### Table of density of states near the Fermi level and Fermi velocity for crystals that contain antimony

Below are calculated density of states near the Fermi level and Fermi velocity for 16 crystals that contain antimony. Method: WC, program: Elk 10.4.9. Before these calculations, the structures had been relaxed with PBEsol. Mean atomic mass is listed for reference. It follows from the formula.

| crystal | structure | DOS within 0.2 eV of the Fermi level (states/eV per atom) | mean atomic mass (u) | mean Fermi velocity (×10⁵ m/s) |
|---|---|---|---|---|
| NbCoSb | half-Heusler | 1.51 | 91.2 | 2.1 |
| LaPtSb | P-6m2 | 0.45 | 151.9 | 3.8 |
| B2SbN | P3m1 | 0.24 | 39.3 | 4.4 |
| BSbN2 | P3m1 | 0.23 | 40.1 | 4.5 |
| SrPtSb | P-6m2 | 0.48 | 134.8 | 6.2 |
| ScSb | rock salt | 0.18 | 83.4 | 6.9 |
| Li2PdSb | F-43m | 0.31 | 60.5 | 8.1 |
| In2SbP | R-3m | 0.47 | 95.6 | 8.1 |
| AlSb | Cmcm | 0.33 | 74.4 | 8.5 |
| AlSb | Pmmn | 0.44 | 74.4 | 8.8 |
| AlSb | rock salt | 0.55 | 74.4 | 8.8 |
| Al2SbAs | Pmm2 | 0.33 | 62.7 | 10.4 |
| GaSb | Cmcm | 0.35 | 95.7 | 10.8 |
| AlSb | I-4m2 | 0.39 | 74.4 | 11.6 |
| Zn3Sb | Cu3Au type | 0.33 | 79.5 | 12.0 |
| GaSb | I-4m2 | 0.38 | 95.7 | 12.2 |

The Fermi velocity runs from 2.1 ×10⁵ m/s for NbCoSb up to 12.2 ×10⁵ m/s for GaSb (I-4m2). Sorting by Fermi velocity tells little about density of states near the Fermi level. The two look unrelated in this set.